## Minimum direct gaps, computed for crystals of three elements

Listed here are 8 crystals of three elements with their minimum direct gaps. The values come from calculations with MS2, run in GPAW 26.7.0. The geometries used here come from an earlier relaxation with r2SCAN. The mean atomic mass is not a calculated result. It follows from the chemical formula.

```
crystal   structure  mean atomic mass (u)  minimum direct gap (eV)
Cd3TeS2      Cmc2_1                 88.16                     1.27
AgBiS2         R-3m                 95.24                     1.33
B2AsN        Pmn2_1                 27.64                     0.45
Rb4HgP2        R-3m                 86.34                     1.24
Zn3TeS2       I-4m2                 64.64                     1.43
Rb2SnCl6      Fm-3m                 55.82                     3.10
Cd3TeS2       I-4m2                 88.16                     0.82
Zr2Al2O7       C2/m                 31.67                     3.94
```

Across these crystals, mean atomic masses and minimum direct gaps vary without evident connection. Of the crystals listed, Zr2Al2O7 has the largest minimum direct gap, 3.94 eV, and B2AsN the smallest, 0.45 eV.